### Fermi velocities in crystals that contain palladium from calculations

For 18 crystals that contain palladium, the Fermi velocities were calculated with LDA. The calculations were done in GPAW. The table shows the results. These calculations start from structures that had already been relaxed with r2SCAN. The mean atomic mass follows from the formula alone. No calculation was needed for it.

```
crystal     structure  mean Fermi velocity (×10⁵ m/s)  mean atomic mass (u)
FePd3      Cu3Au type                             2.7                 93.78
HfPd3      Cu3Au type                             2.8                124.44
PdRh2            Immm                             3.1                104.08
AlPd3      Cu3Au type                             3.5                 86.56
ZnPdO2           R-3m                             3.8                 50.95
PdTeSe           P3m1                             5.9                104.33
InAuPd2        P4/mmm                             6.1                131.16
NiPdSi2          Pmm2                             6.1                 55.32
PdSe      zinc blende                             6.2                 92.70
PdPtSi          I-4m2                             6.5                109.86
InAu2Pd        P4/mmm                             6.7                153.79
InAu2Pd          P3m1                             7.4                153.79
Pd3Sn          I4/mmm                             7.7                109.49
LiPd2Sn       Heusler                             8.5                 84.62
AuPd2Sn       Heusler                             8.8                132.13
AgPd2Sn       Heusler                             9.1                109.86
InCuPd2        I4/mmm                            10.1                 97.80
Al2Pd    antifluorite                            10.5                 53.46
```

The table spans values of the Fermi velocity from 2.7 ×10⁵ m/s to 10.5 ×10⁵ m/s. The top value is found for Al2Pd. The bottom value is found for FePd3. There is no obvious pattern linking the mean atomic mass to the Fermi velocity in these data. Compare FePd3 and PdSe. Their mean atomic mass is almost the same, 93.78 u and 92.70 u. Their Fermi velocity is not, with 2.7 ×10⁵ m/s for FePd3 and 6.2 ×10⁵ m/s for PdSe.